The following table contains 7 crystals of space group P3m1. For each, the elastic constant C12 and minimum optical phonon frequency were computed with PBE+D3(BJ) in the unnamed code.

```
crystal     C12 (GPa)  min. optical phonon at Γ (cm⁻¹)
W2Mo2TeSe7      37.27                               19
Ga4Se3S         24.66                               19
Mo4Te3Se4S      36.20                               20
Sb2TeSe         23.18                               23
Mg2BrCl3        18.25                               25
NbWTeS3         91.35                               29
TiAsCl          24.13                              139
```

For the crystals listed, the elastic constant C12 gives no reliable indication of the minimum optical phonon frequency. The mean minimum optical phonon frequency is 20 cm⁻¹ for the 4 crystals that contain selenium and 64 cm⁻¹ for all other crystals in the table.